The band gap and maximum zone-centre phonon frequency without LO shift given here for 7 crystals that contain sulfur are computed values. They come from LDA calculations carried out with Quantum ESPRESSO 7.5. The column for mean atomic mass needs no calculation. The formula of each crystal determines it.

```
crystal,band gap (eV),mean atomic mass (u),"max. phonon at Γ, no LO shift (cm⁻¹)"
Na3LiS4 (P-3m1),1.16,25.5,429.27
SrLi2GeS4 (I-42m),1.85,37.8,402.99
FeS2 (Pnnm),0.93,40.0,496.81
Cd2SeS (P4/mmm),0.00,84.0,207.31
YTlS2 (R-3m),1.20,89.4,272.42
NaAu3S2 (Fd-3m),0.17,113.0,334.20
Hg2SeS (R-3m),0.00,128.1,195.25
```

The maximum zone-centre phonon frequency without LO shift generally decreases with increasing mean atomic mass. This holds for most, though not necessarily all, of the crystals. NaAu3S2 and Cd2SeS run against this trend. NaAu3S2 has the higher mean atomic mass (113.0 u against 84.0 u). Yet its maximum zone-centre phonon frequency without LO shift is higher, at 334.20 cm⁻¹ against 207.31 cm⁻¹. The maximum zone-centre phonon frequency without LO shift of FeS2 is the highest in this set, at 496.81 cm⁻¹. At the other end, Hg2SeS has a maximum zone-centre phonon frequency without LO shift of 195.25 cm⁻¹.